# A table of crystals of four elements with their band gap, volume per atom and density

For 14 crystals of four elements, the band gap, volume per atom and density were calculated with r2SCAN+D3(BJ), using VASP, and are collected in the table that follows.

| crystal | structure | band gap (eV) | volume per atom (Å³) | density (g/cm³) |
|---|---|---|---|---|
| NaAg2PS4 | I-42m | 2.12 | 21.81 | 3.79 |
| Si4GeSnC2 | I-4 | 0.37 | 15.78 | 4.31 |
| GaInSeS | P6_3mc | 1.33 | 25.45 | 4.82 |
| TaNbMo2S8 | P-6m2 | 0.00 | 18.64 | 5.36 |
| InBi2SbS6 | Cm | 1.30 | 24.75 | 5.68 |
| Sn4SeSO6 | R3m | 2.21 | 16.60 | 5.68 |
| Sb2AsTeSe | C2/m | 0.00 | 28.46 | 6.13 |
| Nb2MoSnSe8 | Pmm2 | 0.00 | 22.90 | 6.24 |
| RbHg2AsSe | I-4m2 | 0.00 | 33.61 | 6.33 |
| Ga2InBi2Sb | P3m1 | 0.00 | 32.69 | 6.72 |
| NbW3Se2S6 | Pm | 0.00 | 19.18 | 7.18 |
| Bi2BrClO2 | Imma | 2.70 | 19.86 | 7.88 |
| BaSrTl4O4 | P2/m | 1.71 | 21.52 | 8.54 |
| CaHg2SnO5 | P3m1 | 0.00 | 13.17 | 8.97 |

No consistent connection between the density and the band gap can be discerned in these data. Among these crystals, CaHg2SnO5 has the highest density and NaAg2PS4 the lowest.